### A comparison of net spin moment per atom, volume per atom and degree of spin polarisation near the Fermi level among crystals of space group Pmm2

For each of 7 crystals of space group Pmm2, we calculated the net spin moment per atom, volume per atom and degree of spin polarisation near the Fermi level with PBE, using GPAW.

```
crystal    net moment per atom (μB)  volume per atom (Å³)  degree of spin polarisation (%)
FeCoPd2                        1.35                  13.7                             67.9
Fe3Ni5                         1.37                  11.3                             64.4
Fe3Cu5                         0.99                  12.0                             49.7
ZrCrS2                         0.53                  16.0                             44.0
TiHClO                         0.36                  13.0                             13.0
Zr3Hf4Mn                       0.44                  21.8                              9.6
Nb3Cr3Ga2                      0.05                  15.0                              8.5
```

The highest degree of spin polarisation near the Fermi level in the table, 67.9 %, is found for FeCoPd2. At the other end, Nb3Cr3Ga2 has the lowest degree of spin polarisation near the Fermi level, 8.5 %. Sorting the table by degree of spin polarisation near the Fermi level shows the net spin moment per atom mostly increasing along with it. The rule does not hold for every pair. Although FeCoPd2 has the higher degree of spin polarisation near the Fermi level (67.9 %, compared with 64.4 % for Fe3Ni5), its net spin moment per atom of 1.35 μB is smaller than the 1.37 μB of Fe3Ni5. For the other crystals the mean degree of spin polarisation near the Fermi level is 18.8 %, whereas the 3 crystals that contain iron average 60.7 %.